We start with 10 crystals with the half-Heusler structure. Their degree of spin polarisation near the Fermi level, maximum atomic spin moment and Fermi velocity were calculated with WC in FLEUR MaX-R8.1, and the table shows the results. Keep in mind that a different method, PBEsol, was used to relax the crystal structures before these calculations were done.

| crystal | degree of spin polarisation (%) | max. spin moment of an atom (μB) | mean Fermi velocity (×10⁵ m/s) |
|---|---|---|---|
| VNiSi | 78.42 | 0.69 | 1.44 |
| ErAgSn | 94.30 | 2.50 | 0.38 |
| ErHgSn | 96.53 | 2.30 | 0.30 |
| ErAuSn | 94.28 | 2.53 | 0.39 |
| CoNiSi | 60.09 | 1.01 | 2.06 |
| MnNiSb | 94.54 | 3.57 | 8.11 |
| HoPtBi | 95.98 | 3.68 | 0.33 |
| HoAuSn | 95.70 | 3.65 | 0.34 |
| ErCuSn | 94.76 | 2.55 | 0.36 |
| CoMoSi | 18.52 | 0.18 | 1.83 |

Crystals with a higher Fermi velocity tend to have a lower degree of spin polarisation near the Fermi level, although the trend is not strict. One exception is worth pointing out: MnNiSb has a higher Fermi velocity than VNiSi (8.11 ×10⁵ m/s against 1.44 ×10⁵ m/s), but its degree of spin polarisation near the Fermi level is higher, 94.54 % compared with 78.42 %.